**Crystals that contain cadmium: band gaps**

Listed here are 18 crystals that contain cadmium together with their band gaps. The values come from LAK calculations run in VASP. Before these calculations, all structures were relaxed with r2SCAN. The column for mean atomic mass needs no calculation, since the formula determines it.

```json
[
  {"crystal": "HgCdTe2", "structure": "P3m1", "band gap (eV)": 0.2, "mean atomic mass (u)": 142},
  {"crystal": "ScCd2", "structure": "cubic Laves", "band gap (eV)": 0.0, "mean atomic mass (u)": 90},
  {"crystal": "Nb2Cd3Sb4", "structure": "P-43m", "band gap (eV)": 0.0, "mean atomic mass (u)": 112},
  {"crystal": "Sc3AlCd2O8", "structure": "R-3m", "band gap (eV)": 3.2, "mean atomic mass (u)": 37},
  {"crystal": "Mn2CdO4", "structure": "I4_1/a", "band gap (eV)": 1.0, "mean atomic mass (u)": 41},
  {"crystal": "ZnCd2HgS4", "structure": "Pm", "band gap (eV)": 1.5, "mean atomic mass (u)": 77},
  {"crystal": "Cd4PbS5", "structure": "C2/m", "band gap (eV)": 1.3, "mean atomic mass (u)": 82},
  {"crystal": "HfCd2SnO6", "structure": "C2/m", "band gap (eV)": 2.7, "mean atomic mass (u)": 62},
  {"crystal": "Zn2CdSe2S", "structure": "P1", "band gap (eV)": 2.1, "mean atomic mass (u)": 72},
  {"crystal": "Nb2Cd3Sb3P", "structure": "R3m", "band gap (eV)": 0.0, "mean atomic mass (u)": 102},
  {"crystal": "Nb2Cd3Sb2P2", "structure": "Cmm2", "band gap (eV)": 0.0, "mean atomic mass (u)": 92},
  {"crystal": "MgAl3InCdS8", "structure": "R3m", "band gap (eV)": 2.7, "mean atomic mass (u)": 42},
  {"crystal": "Cs4CdNi3F12", "structure": "R-3m", "band gap (eV)": 3.4, "mean atomic mass (u)": 52},
  {"crystal": "Cd6Sb3As", "structure": "R-3m", "band gap (eV)": 0.0, "mean atomic mass (u)": 111},
  {"crystal": "Sc2Al3InCd3O12", "structure": "Cm", "band gap (eV)": 2.5, "mean atomic mass (u)": 39},
  {"crystal": "MgZnCd2Se4", "structure": "R3m", "band gap (eV)": 1.8, "mean atomic mass (u)": 79},
  {"crystal": "Cd4CI4", "structure": "I4/mmm", "band gap (eV)": 0.0, "mean atomic mass (u)": 108},
  {"crystal": "Nb2Cd3SbP3", "structure": "R3m", "band gap (eV)": 0.0, "mean atomic mass (u)": 82}
]
```

On the whole, the mean atomic mass and the band gap move in opposite directions: a higher mean atomic mass mostly goes with a smaller band gap. One exception is HgCdTe2. Its mean atomic mass of 142 u is higher than the 90 u of ScCd2, but its band gap, 0.2 eV, is larger than that of ScCd2, 0.0 eV. Of the crystals listed, 3 contain aluminium. Their mean band gap is 2.8 eV, compared with 0.9 eV for the others.